This table gives calculated density and formation energy for 12 crystals of space group Pm. The method is PBE, and the calculations were done in GPAW 26.7.0.

```
crystal,density (g/cm³),formation energy (eV/atom)
CsSrI2Cl,3.50,-1.974
Cd3HgSe4,5.93,-0.529
KLaAl2As2,3.30,-0.491
MgCdHg2Te3S,5.96,-0.445
ReMoSbS2,8.17,-0.360
HfTiH2,8.36,-0.355
TaSbSe5,4.28,-0.280
Ga3In3SbAs5,5.26,-0.243
Ni2PdSi4Ge,5.61,-0.173
InNiCuSb,8.44,-0.041
Ge6SnPb,5.71,0.109
GeSn5N8,5.71,0.306
```

Sorted by formation energy, the crystals show no orderly pattern in their densities. Among these crystals, GeSn5N8 has the highest formation energy (0.306 eV/atom) and CsSrI2Cl the lowest formation energy (−1.974 eV/atom). The 3 crystals that contain germanium have a mean formation energy of 0.081 eV/atom. For the others, the mean is −0.524 eV/atom. Calculated volumes from PBE are usually somewhat larger than measured, so the densities are somewhat too low. These results say nothing about whether each crystal can actually be made. Some are known only from calculations.